# Crystals of space group C2: volume per atom, effective electron mass and formation energy

Here is what I got for 6 crystals of space group C2. The table lists their volume per atom, effective electron mass and formation energy, all calculated with optB88-vdW in SIESTA.

| crystal | volume per atom (Å³) | electron mass (mₑ) | formation energy (eV/atom) |
|---|---|---|---|
| LiTaNbAgO6 | 13.24 | 1.111 | -2.54 |
| SnCO4 | 10.92 | 0.442 | -1.26 |
| GeC3O8 | 8.95 | 0.845 | -1.21 |
| KInP2S7 | 24.68 | 1.184 | -0.75 |
| Mg3HgGe2Se8 | 27.29 | 0.124 | -0.74 |
| MgHg3Ge2Se8 | 27.84 | 0.065 | -0.45 |

I get the highest formation energy for MgHg3Ge2Se8, -0.45 eV/atom, and the lowest formation energy for LiTaNbAgO6, -2.54 eV/atom. As a rough trend, the entries with a larger volume per atom also have a higher formation energy.

I'd point to LiTaNbAgO6 and GeC3O8 as one exception. The volume per atom is 13.24 Å³ for LiTaNbAgO6 and 8.95 Å³ for GeC3O8, while the formation energy is -2.54 eV/atom for LiTaNbAgO6 and -1.21 eV/atom for GeC3O8, so the formation energy of LiTaNbAgO6 is lower despite its larger volume per atom. The mean formation energy is -1.67 eV/atom among the 3 crystals that contain oxygen, against -0.65 eV/atom among those that don't. Calculations of this kind don't tell you whether all of these crystals can actually be made, and some of them exist only on paper.